Results for point defects in crystals that contain tellurium: gap between filled and empty levels and maximum atomic spin moment

Here are the gap between filled and empty levels and maximum atomic spin moment I got for 6 point defects in crystals that contain tellurium. All values were calculated in the unnamed code with r2SCAN. The structures were not relaxed in these runs, as that had already been done with rVV10.

```
crystal      crystal structure                                      defect  gap between filled and empty levels (eV)  max. spin moment of an atom (μB)
Sc2Ge2Te5                P-3m1            H interstitial, cell of 37 atoms                                      0.68                               0.7
MoTeSe                   P-6m2                  Br-doped, cell of 24 atoms                                      0.22                               0.5
WMo3Te8                  P-6m2  Te vacancy (site 2 of 4), cell of 35 atoms                                      0.64                               0.5
Zr4Te3Se3S2               P3m1                   I-doped, cell of 36 atoms                                      0.00                               0.1
WMo3Te7Se                 P3m1  Te vacancy (site 1 of 7), cell of 35 atoms                                      0.51                               0.6
Zr2TeSe2S                 P3m1                  Ta-doped, cell of 24 atoms                                      0.00                               0.3
```

Crystals with a larger gap between filled and empty levels mostly had a larger maximum atomic spin moment as well. This did not hold for the Te vacancy in WMo3Te8 compared with the Te vacancy in WMo3Te7Se. With a larger gap between filled and empty levels of 0.64 eV against 0.51 eV, the Te vacancy in WMo3Te8 still had a smaller maximum atomic spin moment, 0.5 μB against 0.6 μB.